### Elastic constant C11, elastic constant C44, Debye temperature and longitudinal speed of sound for crystals that contain sulfur

Listed are 11 crystals that contain sulfur with their elastic constant C11, elastic constant C44, Debye temperature and longitudinal speed of sound, all computed at the PET-MAD-S 1.6 level in UPET.

<table>
<tr><th>crystal</th><th>structure</th><th>C11 (GPa)</th><th>C44 (GPa)</th><th>elastic Debye temperature (K)</th><th>longitudinal speed of sound (km/s)</th></tr>
<tr><td>B2TeS2</td><td>I4_1md</td><td>171.6</td><td>64.78</td><td>502.07</td><td>6.175</td></tr>
<tr><td>Hf2SN2</td><td>P6_3/mmc</td><td>270.7</td><td>57.85</td><td>347.70</td><td>5.076</td></tr>
<tr><td>ZnAlInS4</td><td>R3m</td><td>115.2</td><td>32.06</td><td>310.20</td><td>5.406</td></tr>
<tr><td>As3Se2S</td><td>P-3m1</td><td>108.5</td><td>31.18</td><td>237.96</td><td>4.234</td></tr>
<tr><td>Tl2CS</td><td>R-3m</td><td>126.2</td><td>29.15</td><td>228.61</td><td>3.602</td></tr>
<tr><td>Zn5Te4S</td><td>R3m</td><td>88.5</td><td>22.99</td><td>241.59</td><td>3.962</td></tr>
<tr><td>Hg5TeS4</td><td>I-4m2</td><td>75.9</td><td>19.19</td><td>146.34</td><td>3.007</td></tr>
<tr><td>HgSnTeS</td><td>P4/mmm</td><td>62.5</td><td>18.05</td><td>190.63</td><td>3.288</td></tr>
<tr><td>Mg6TeSe3S2</td><td>P3m1</td><td>73.5</td><td>15.57</td><td>270.21</td><td>4.841</td></tr>
<tr><td>GaAg2BS4</td><td>I-4</td><td>101.9</td><td>14.38</td><td>250.46</td><td>4.574</td></tr>
<tr><td>LaSc2S4Br</td><td>P4/mmm</td><td>85.8</td><td>7.24</td><td>242.35</td><td>4.939</td></tr>
</table>

A higher elastic constant C11 tends to go with a higher elastic constant C44. Against this, GaAg2BS4 has a higher elastic constant C11 than Hg5TeS4 (101.9 GPa against 75.9 GPa) but a lower elastic constant C44 (14.38 GPa against 19.19 GPa). Of these crystals, B2TeS2 has the highest elastic constant C44, at 64.78 GPa, and LaSc2S4Br the lowest elastic constant C44, at 7.24 GPa.